## Point defects in crystals that contain hafnium compared by density of states near the Fermi level, defect formation energy and outward shift of the neighbours

Calculations with PBEsol in VASP 6.6.1 supplied the density of states near the Fermi level, defect formation energy and outward shift of the neighbours for the 11 point defects in crystals that contain hafnium listed here.

```
crystal       crystal structure                                                               defect  DOS within 0.4 eV of the Fermi level (states/eV per atom)  defect formation energy (eV)  mean outward shift of neighbours (Å)
HfTi3Si4                     Pm                           Si vacancy (site 4 of 4), cell of 31 atoms                                                       0.52                         2.990                                -0.025
HfWSi4Sn2O16              P-4m2                     W-on-Si antisite (site 2 of 3), cell of 24 atoms                                                       0.23                         5.131                                 0.219
HfTiCN                   P4/mmm  Ti vacancy, −1% biaxial strain in the (001) plane, cell of 31 atoms                                                       0.24                         5.964                                 0.106
Zr2Hf2C3N                  R-3m                                         Zr vacancy, cell of 31 atoms                                                       0.26                         9.096                                 0.076
Hf8N5                     P-4m2                            N vacancy (site 1 of 4), cell of 25 atoms                                                       0.52                         4.185                                 0.038
Zr2HfCN2                   P3m1                           N vacancy (next to 6 Zr), cell of 23 atoms                                                       0.29                         3.425                                 0.054
ZrHfN2                    P-6m2                                         Zr vacancy, cell of 35 atoms                                                       0.26                         4.363                                 0.090
HfNb3C4                    R-3m                           C vacancy (next to 6 Nb), cell of 31 atoms                                                       0.32                         0.236                                 0.062
Hf2NbMoN4                 P-6m2                  N vacancy (next to 3 Hf and 3 Nb), cell of 31 atoms                                                       0.47                         3.349                                 0.004
ZrHf3N4                  P4/mmm                  N vacancy (next to 5 Hf and 1 Zr), cell of 31 atoms                                                       0.31                         3.571                                 0.020
Zr2HfTiN4                I4/mmm            N vacancy (next to 2 Hf, 2 Ti and 2 Zr), cell of 31 atoms                                                       0.38                         3.285                                 0.054
```

The highest defect formation energy in the table belongs to the Zr vacancy in Zr2Hf2C3N (9.096 eV), the lowest to the C vacancy in HfNb3C4 (0.236 eV). Broadly speaking, density of states near the Fermi level and defect formation energy move in opposite directions in this table. The trend fails for the N vacancy in Hf8N5 against the C vacancy in HfNb3C4: the N vacancy in Hf8N5 leads in density of states near the Fermi level (0.52 states/eV per atom against 0.32 states/eV per atom), but its defect formation energy is higher (4.185 eV against 0.236 eV). The defects considered here are neutral, and their energies refer to atoms exchanged with the pure elements.